## Table of formation energy and band gap, crystals that contain bromine

Below are formation energy and band gap of 17 crystals that contain bromine. The values come from r2SCAN calculations run in VASP.

| crystal | formation energy (eV/atom) | band gap (eV) |
|---|---|---|
| K2WBrCl5 (I4mm) | -1.4810 | 0.0 |
| Cs2InPBr6 (P4/mmm) | -1.2260 | 0.0 |
| BaNa2BrN (P4/mmm) | -0.8211 | 0.0 |
| Cs2PbPBr (Cmmm) | -0.7411 | 0.0 |
| Ag3SBr (Fmm2) | -0.2801 | 0.8 |
| Cs2TiI5Br (I4mm) | -1.5526 | 1.1 |
| CsSnI2Br (Pmmm) | -1.2488 | 1.8 |
| CsAsBr4 (Cmmm) | -1.0116 | 1.9 |
| Cs4CdPb3Br12 (Im-3m) | -1.5892 | 2.0 |
| Ca3AsBr3 (Pm-3m) | -2.1272 | 2.0 |
| Cs2Pb2Br5Cl (I4/mmm) | -1.6218 | 2.1 |
| NaScPBr (R3m) | -1.4977 | 2.4 |
| CsPbBr3 (Pnma) | -1.6165 | 3.3 |
| RbCdBr3 (P6_3/mmc) | -1.5479 | 3.4 |
| RbCdBr3 (P6_3mc) | -1.5479 | 3.4 |
| Cs3BiBr6 (Fm-3m) | -1.6598 | 3.9 |
| NaBr (NiAs type) | -1.8383 | 4.3 |

At the top of the formation energy range is Ag3SBr with -0.2801 eV/atom. At the bottom is Ca3AsBr3 with -2.1272 eV/atom. Crystals with a larger band gap mostly have a lower formation energy. RbCdBr3 (P6_3/mmc) and Ca3AsBr3 go against this tendency. RbCdBr3 (P6_3/mmc) has the larger band gap (3.4 eV against 2.0 eV), yet its formation energy is higher: -1.5479 eV/atom against -2.1272 eV/atom. A further case runs against the trend. Cs2Pb2Br5Cl has a band gap of 2.1 eV and a formation energy of -1.6218 eV/atom, while RbCdBr3 (P6_3mc) has 3.4 eV and -1.5479 eV/atom, so RbCdBr3 (P6_3mc) has the larger band gap of the two, yet its formation energy is higher.